## Calculated electron affinity, ionisation energy and minimum direct gap of films that contain carbon

The table below holds the electron affinity, ionisation energy and minimum direct gap of 9 films that contain carbon, obtained from HSE06@PBE calculations performed in GPAW. These calculations start from structures relaxed with PBEsol.

| crystal | crystal structure | film | electron affinity (eV) | ionisation energy (eV) | minimum direct gap (eV) |
|---|---|---|---|---|---|
| Sr2CN2Cl2(100) | C2/m | 4.8 Å | 1.4 | 6.01 | 4.822 |
| Rb4PdPtC4(010) | C2/m | 8.0 Å | 1.7 | 3.35 | 1.617 |
| BaP2C(10-10) | R-3m | 4.5 Å | 2.7 | 4.68 | 1.956 |
| Sr2Li2TeC(100) | Pmn2_1 | 8.2 Å | 2.1 | 2.78 | 0.649 |
| K4C4S3N4O(010) | – | 13 Å, O at the surface | 1.1 | 6.39 | 5.327 |
| SnC(11-20) | wurtzite | 3.5 Å, H-capped | 1.4 | 6.00 | 4.971 |
| InB3P4C8(110) | – | 11 Å, In at the surface | 4.2 | 4.91 | 1.366 |
| SiC(11-20) | wurtzite | 7.7 Å, H-capped | 1.7 | 5.79 | 4.048 |
| LiC(010) | Immm | 7.2 Å | 3.2 | 7.12 | 4.042 |

Crystals with a larger minimum direct gap tend to have a smaller electron affinity. Compared with Rb4PdPtC4(010), LiC(010) has a larger minimum direct gap, 4.042 eV against 1.617 eV, and nevertheless a larger electron affinity, 3.2 eV against 1.7 eV.